The following table gives 13 crystals of space group Imm2 together with their density and mean nearest-neighbour distance, as obtained from PBEsol calculations run in VASP. The mean atomic mass, by contrast, is not a result of the calculations. It can be found from the formula.

| crystal | density (g/cm³) | mean nearest-neighbour distance (Å) | mean atomic mass (u) |
|---|---|---|---|
| Cd5TeSe4 | 5.7 | 2.651 | 101 |
| Ga2InSb3 | 5.6 | 2.673 | 103 |
| Al4AgAu3O8 | 8.8 | 1.958 | 58 |
| VZnNi | 8.1 | 2.501 | 58 |
| MgSc2HfO6 | 5.5 | 2.011 | 39 |
| Ti2SO | 4.9 | 2.235 | 36 |
| HfMoP2 | 8.9 | 2.483 | 84 |
| LaYRh2As2 | 7.9 | 2.631 | 97 |
| Sc3GaInN5 | 5.8 | 2.187 | 39 |
| Hg5Te4S | 7.9 | 2.707 | 155 |
| Mg2Sn3O5 | 5.0 | 1.998 | 48 |
| LiAuB2C2 | 7.3 | 1.830 | 42 |
| CuIrF8 | 5.1 | 1.841 | 41 |

If you sort the table by mean atomic mass, you will find that a higher mean atomic mass generally means a larger mean nearest-neighbour distance. Look at Al4AgAu3O8 and Ti2SO to see that the rule is not strict: Al4AgAu3O8 has a higher mean atomic mass (58 u against 36 u), but a smaller mean nearest-neighbour distance (1.958 Å against 2.235 Å).